In the table, 9 films with (001) faces that contain silicon are listed together with their mean nearest-neighbour distance and work function, obtained from PBE calculations performed in VASP.

| crystal | crystal structure | film | mean nearest-neighbour distance (Å) | work function (eV) |
|---|---|---|---|---|
| CoPtSi2(001) | P2_1 | 9.6 Å | 2.3513 | 5.001 |
| Co2PtIrSi4(001) | – | 9 Å, Pt at the surface | 2.3687 | 4.780 |
| ZrSi2(001) | Cmcm | 3.7 Å | 2.4911 | 4.177 |
| TiRuSi(001) | Pnma | 7.2 Å | 2.4305 | 3.629 |
| CoNi4Si5(001) | – | 11 Å, Co at the surface | 2.3119 | 4.708 |
| Ti4Si3Sn(001) | – | 10 Å, Sn at the surface | 2.5323 | 3.939 |
| TaSi2(001) | Fddd | 13.0 Å | 2.5692 | 4.302 |
| SrSi(001) | Cmcm | 10.1 Å | 2.8327 | 2.897 |
| Ta2WSi6(001) | C222 | 13.1 Å | 2.5507 | 4.069 |

An inverse relation between work function and mean nearest-neighbour distance is observed: a larger work function mostly goes with a smaller mean nearest-neighbour distance. This does not hold for TaSi2(001) compared with TiRuSi(001). With a larger work function, 4.302 eV versus 3.629 eV, TaSi2(001) nonetheless has a larger mean nearest-neighbour distance, 2.5692 Å versus 2.4305 Å.